We calculate the densities of states near the Fermi level of 8 crystals with the rock-salt structure with LAK, using VASP, and collect the values in the table below. All calculations use structures relaxed beforehand with PBE. The calculations do not produce the mean atomic mass. It comes directly from the chemical formula.

```
crystal	mean atomic mass (u)	DOS within 0.2 eV of the Fermi level (states/eV per atom)
DyBi	185.74	3.2
TbTe	143.26	1.8
HfN	96.25	0.3
TbS	95.50	1.0
CdAs	93.67	0.6
NiSb	90.23	0.6
NiSi	43.39	0.6
SiC	20.05	0.1
```

The table shows a tendency for the density of states near the Fermi level to increase along with the mean atomic mass. The tendency does not hold between HfN and CdAs: the mean atomic mass is 96.25 u for HfN and 93.67 u for CdAs, but the density of states near the Fermi level is 0.3 states/eV per atom for HfN and 0.6 states/eV per atom for CdAs, so HfN has the lower density of states near the Fermi level. SiC marks the lower end of the density of states near the Fermi level values with 0.1 states/eV per atom, and DyBi the upper end with 3.2 states/eV per atom.